The following table holds band gaps of 8 crystals of three elements, as computed with r2SCAN in VASP 6.6.1. We take structures that were relaxed beforehand with rev-vdW-DF2, not with the method of these calculations. We take the mean atomic mass from the formula, not from the calculations.

```
crystal             mean atomic mass (u)  band gap (eV)
InBN2 (Pmm2)                        38.4           0.40
Ga2PN (P-3m1)                       46.1           0.00
SnPb3O4 (Imma)                     100.5           1.06
TiTeSe (P-6m2)                      84.8           0.00
V2SbTe2 (P6_3/mmc)                  95.8           0.00
MoTeSe (Pmmn)                      100.8           0.88
SnPb3O4 (I4mm)                     100.5           1.12
Pt2SeS3 (P3m1)                      94.2           0.68
```

V2SbTe2 matches Pt2SeS3 closely in mean atomic mass (95.8 u against 94.2 u) but not in band gap, where it has 0.00 eV against 0.68 eV. The table shows the band gap mostly following the mean atomic mass: higher mean atomic mass, larger band gap. TiTeSe and InBN2 do not fit the tendency. With the higher mean atomic mass (84.8 u against 38.4 u), TiTeSe still has the smaller band gap (0.00 eV against 0.40 eV).